**Calculated values of density and volume per atom for elemental crystals**

The table lists the density and volume per atom of 17 elemental crystals, calculated with PBE+D3(BJ) in ABINIT.

| crystal | structure | density (g/cm³) | volume per atom (Å³) |
|---|---|---|---|
| Be | hcp | 2.01 | 7.4 |
| Ir | hcp | 22.43 | 14.2 |
| Pt | hcp | 21.16 | 15.3 |
| Al | hcp | 2.82 | 15.9 |
| Ti | P6/mmm | 4.88 | 16.3 |
| Ta | hcp | 16.52 | 18.2 |
| Ga | C2/c | 6.33 | 18.3 |
| Ga | Cmcm | 6.33 | 18.3 |
| Ge | hcp | 6.57 | 18.4 |
| Ge | Cmmm | 6.47 | 18.6 |
| Ge | Imma | 6.45 | 18.7 |
| As | Cmce | 5.95 | 20.9 |
| Hf | hcp | 13.59 | 21.8 |
| Zr | hcp | 6.74 | 22.5 |
| As | P6/mmm | 5.08 | 24.5 |
| Sn | fcc | 7.32 | 26.9 |
| Ca | fcc | 1.67 | 39.8 |

The density was highest for Ir, with 22.43 g/cm³, and lowest for Ca, with 1.67 g/cm³. In this set, the volume per atom did not follow the density in any clear way. The density equals the mean atomic mass divided by the volume per atom. With mass in u and volume in Å³, multiplying by 1.6605 gave g/cm³.